A comparison of density and volume per atom in crystals that contain selenium

For this report, 10 crystals that contain selenium were studied. Their density and volume per atom, as calculated with PBEsol in VASP, are shown in the table. Unlike the other columns, the mean atomic mass was not calculated in the runs but simply worked out from the formula.

```
crystal   structure  density (g/cm³)  volume per atom (Å³)  mean atomic mass (u)
PtTeSe         P3m1             10.2                  21.8                   134
As2Se          Ima2              5.8                  21.9                    76
SrPd3Se4      P-43m              7.0                  21.4                    90
MoSe      NiAs type              9.0                  16.1                    87
BeTeSe4         I-4              5.3                  23.8                    75
HfTeSe         P3m1              7.9                  26.8                   128
SnSe2      fluorite              5.9                  25.7                    92
HfSiSe       P4/nmm              9.0                  17.6                    95
ZnSe2         I-42d              5.3                  23.5                    74
PbSe2      fluorite              7.1                  28.3                   122
```

When the crystals are compared, those with a higher mean atomic mass usually also show a higher density, though there may be exceptions. PbSe2 and MoSe go against this tendency. PbSe2 has the higher mean atomic mass of the two (122 u against 87 u), but its density (7.1 g/cm³) is lower than that of MoSe (9.0 g/cm³). The heavier atoms of PbSe2 would on their own raise the density, but they take up more room, at 28.3 Å³ per atom against 16.1 Å³ for MoSe. As density is the mean atomic mass divided by the volume per atom, this is why PbSe2 ends up the less dense of the two.